**Band gaps of crystals that contain tin**

For 8 crystals that contain tin, the table gives the band gaps as r2SCAN+D3(BJ) calculations in the unnamed plane-wave code yield them. All calculations start from structures that PBEsol had already relaxed. The calculations play no part in the mean atomic mass, which the formula already gives. These calculations leave open whether every crystal listed here can be made. Some exist only on paper.

```
crystal      structure  band gap (eV)  mean atomic mass (u)
Na8Ti3SnO12         C2          3.493                    27
Na4TiSnO6           C2          3.547                    30
Mg2SiSnN4          I-4          2.620                    31
Na8TiSn3O12         C2          3.429                    32
Na2SnO3           C2/c          3.356                    35
MgZnSn2O6           R3          2.649                    42
GeSn2N4         P2_1/m          0.960                    52
Sn3N4            Fd-3m          0.903                    59
```

- The band gap ranges from 0.903 eV for Sn3N4 to 3.547 eV for Na4TiSnO6.
- As a rule, the crystals with the higher mean atomic mass show the smaller band gap.
- Na2SnO3 and Mg2SiSnN4 run against this trend: Na2SnO3 has the higher mean atomic mass (35 u against 31 u), yet its band gap is larger, 3.356 eV against 2.620 eV.